The table below lists the distance to the site's neighbours, change in volume per atom and substitution energy of 8 point defects in crystals that contain niobium, all calculated with BEEF-vdW in VASP.

| crystal | crystal structure | defect | mean distance to neighbours (Å) | change in volume (%) | substitution energy (eV) |
|---|---|---|---|---|---|
| Nb2Si3C5 | P3m1 | B-doped, cell of 40 atoms | 2.095 | 0.56 | 0.91 |
| NbN | WC type | Ge-doped, cell of 36 atoms | 2.372 | 0.34 | 4.51 |
| Nb2C | CdI2 type | Ge-doped, cell of 27 atoms | 2.414 | 3.79 | 3.98 |
| NbAl5Ni2 | I4/mmm | Co-doped, cell of 32 atoms | 2.583 | −0.26 | 0.07 |
| NbAlCo2 | Heusler | Ir-doped, cell of 32 atoms | 2.646 | 1.30 | −0.39 |
| TiNb2Mo3 | P4/mmm | Cr-doped, cell of 24 atoms | 2.725 | −1.53 | 0.57 |
| Nb | bcc | Pt-doped, cell of 32 atoms | 2.866 | −0.81 | −1.63 |
| CaNbPd6 | P4/mmm | Mg-doped, cell of 32 atoms | 2.887 | −1.39 | 0.17 |

On the whole, the distance to the site's neighbours is smaller where the change in volume per atom is larger. Ge-doped Nb2C and B-doped Nb2Si3C5 show that the rule can fail. The change in volume per atom is larger for Ge-doped Nb2C (3.79 %) than for B-doped Nb2Si3C5 (0.56 %), whereas the distance to the site's neighbours is larger for Ge-doped Nb2C (2.414 Å) than for B-doped Nb2Si3C5 (2.095 Å).

A further exception is found for Ir-doped NbAlCo2 and Ge-doped NbN. The change in volume per atom of Ir-doped NbAlCo2 is larger (1.30 % against 0.34 %), yet its distance to the site's neighbours is larger (2.646 Å against 2.372 Å). The change in volume per atom ranges from −1.53 % for Cr-doped TiNb2Mo3 to 3.79 % for Ge-doped Nb2C.